### Formation energy and volume per atom of crystals that contain aluminium

For 9 crystals that contain aluminium, the table reports the formation energy and volume per atom, computed at the PET-MAD-S 1.6 level in UPET 0.3.1. The mean atomic mass is not a calculated result. It follows directly from the chemical formula.

| crystal | formation energy (eV/atom) | volume per atom (Å³) | mean atomic mass (u) |
|---|---|---|---|
| GaAlP2 (Ima2) | -0.629 | 20.39 | 39.66 |
| Nb12Al2GaSn (Fm-3) | -0.233 | 17.82 | 84.83 |
| Al4AsN3 (Cm) | -0.998 | 12.99 | 28.11 |
| Al3As2N (P3m1) | -0.542 | 18.37 | 40.80 |
| Al3Ga2Sb5 (Imm2) | -0.251 | 29.29 | 82.92 |
| Sc2Al (P6_3/mmc) | -0.381 | 21.29 | 38.96 |
| AlInB6As4P4 (P1) | -0.084 | 15.04 | 39.39 |
| Al2CuSn (P4mm) | 0.122 | 17.20 | 59.05 |
| Al3InP3N (Pmm2) | -0.615 | 18.54 | 37.84 |

Within the table, the volume per atom is largest for Al3Ga2Sb5, at 29.29 Å³, and smallest for Al4AsN3, at 12.99 Å³. The values of the volume per atom and of the mean atomic mass appear unrelated across these crystals.